Here you will find 6 crystals of space group R-3m that contain oxygen with their formation energy and band gap, each value calculated using PBE as implemented in VASP.

| crystal | formation energy (eV/atom) | band gap (eV) |
|---|---|---|
| Co2Cu3O5 | −0.492 | 0.0 |
| CoPdO2 | −0.863 | 0.0 |
| Li3VNi3O8 | −1.501 | 0.0 |
| Li4MnCo3O8 | −1.588 | 0.0 |
| CaNiO2 | −1.756 | 1.2 |
| Zr3HfO8 | −3.411 | 3.4 |

As a rough rule in this set, the higher the formation energy, the smaller the band gap, with some pairs breaking the pattern. The highest formation energy in the table belongs to Co2Cu3O5, at −0.492 eV/atom. At the other end, Zr3HfO8 has the lowest formation energy, at −3.411 eV/atom.